**Band gap and layer spacing across sheets that contain bromine**

For 9 sheets that contain bromine we now have band gap and layer spacing, calculated at the rev-vdW-DF2 level in Quantum ESPRESSO 7.5. They are all in the table.

| crystal | form | band gap (eV) | layer spacing (Å) |
|---|---|---|---|
| PdBr2 | 2 layers | 0.0 | 5.66 |
| CuBr2 | 3 layers | 0.0 | 5.99 |
| CdBr2 | parallel, Br over a deeper Br | 2.9 | 6.32 |
| InBr3 | 3 layers | 2.4 | 6.35 |
| PbBr2 | turned 180°, Br over a deeper Br | 2.7 | 6.36 |
| SnPbBr4 | 2 layers | 2.1 | 6.40 |
| PbBrF | 2 layers | 2.7 | 7.88 |
| Ge2PBr | 2 layers | 1.2 | 11.05 |
| GePbPBr | 2 layers | 0.6 | 11.54 |

Sorting by band gap leaves the layer spacing column without any clear trend.